# Sheets that contain lead: electron affinity, ionisation energy and band gap

The following table contains the electron affinity, ionisation energy and band gap of 7 sheets that contain lead. None of the values are measured. They were obtained from calculations with HSE06@PBE in GPAW. All structures had first been relaxed using PBE+D3(BJ), and these calculations start from the relaxed geometries.

| crystal | form | electron affinity (eV) | ionisation energy (eV) | band gap (eV) |
|---|---|---|---|---|
| PbO | 4 layers | 2.7 | 5.45 | 2.72 |
| SnPbO2 | 2 layers | 3.4 | 5.89 | 2.44 |
| SnPbI4 | single layer | 3.5 | 6.33 | 2.82 |
| MgPb3I8 | single layer | 3.3 | 6.62 | 3.34 |
| PbI2 | 2 layers | 3.6 | 6.67 | 3.09 |
| CaPb3I8 | single layer | 3.3 | 6.81 | 3.46 |
| SrPbI2Br2 | single layer | 3.6 | 7.14 | 3.57 |

The band gap ranges from 2.44 eV for SnPbO2 to 3.57 eV for SrPbI2Br2. In general, the band gap is larger where the ionisation energy is higher, with some exceptions. Not every pair follows this rule. With 5.89 eV against 5.45 eV, SnPbO2 has a higher ionisation energy than PbO, but its band gap is smaller: 2.44 eV compared with 2.72 eV.